**Table of volume per atom and minimum optical phonon frequency for crystals of two elements**

Here are 8 crystals of two elements. The volume per atom and minimum optical phonon frequency in each row come from CHGNet 0.3.0 calculations run in the chgnet package.

| crystal | structure | volume per atom (Å³) | min. optical phonon at Γ (cm⁻¹) |
|---|---|---|---|
| SnO2 | P4_2/nmc | 11.9 | −128.2 |
| MnSi2 | I4/mcm | 12.4 | −77.9 |
| TaMn2 | P6_3/mmc | 13.1 | 23.0 |
| MnGe2 | I4/mcm | 14.5 | −33.2 |
| ZnAl | Pmma | 15.8 | 39.8 |
| MnS | NiAs type | 17.2 | −74.2 |
| NbAs | I4_1md | 17.9 | 83.6 |
| MnSn2 | I4/mcm | 19.8 | 54.5 |

The minimum optical phonon frequency ranges from −128.2 cm⁻¹ for SnO2 up to 83.6 cm⁻¹ for NbAs. Crystals with a higher minimum optical phonon frequency mostly have a larger volume per atom too. TaMn2 and MnS go against this. TaMn2 has the higher minimum optical phonon frequency, 23.0 cm⁻¹ to −74.2 cm⁻¹, while its volume per atom of 13.1 Å³ is smaller than the 17.2 Å³ of MnS. Read a minus sign in the frequency column as an imaginary frequency. That tells us the structure, as set up, is not stable.